Calculations with VASP 6.6.1 at the r2SCAN level furnish the lattice parameter a and elastic constant C44 of the 10 crystals with the rock-salt structure collected in the following table.

```
crystal  a (Å)  C44 (GPa)
SiC       4.03     380.07
GeC       4.35     158.74
CdO       4.72      51.08
SnC       4.75     133.20
LiCl      5.09      26.29
LaN       5.30      75.10
GeS       5.39      37.54
MgTe      5.94      34.47
LiI       6.00      16.43
EuSe      6.10      22.91
```

At 380.07 GPa, the elastic constant C44 of SiC is the highest in the table, whereas that of LiI, at 16.43 GPa, is the lowest. Taken as a whole, the table shows the elastic constant C44 decreasing as the lattice parameter a increases, albeit not in every case. The tendency does not hold for GeS and LiCl. Although the lattice parameter a of GeS is larger (5.39 Å as against 5.09 Å), its elastic constant C44 of 37.54 GPa is higher than the 26.29 GPa of LiCl.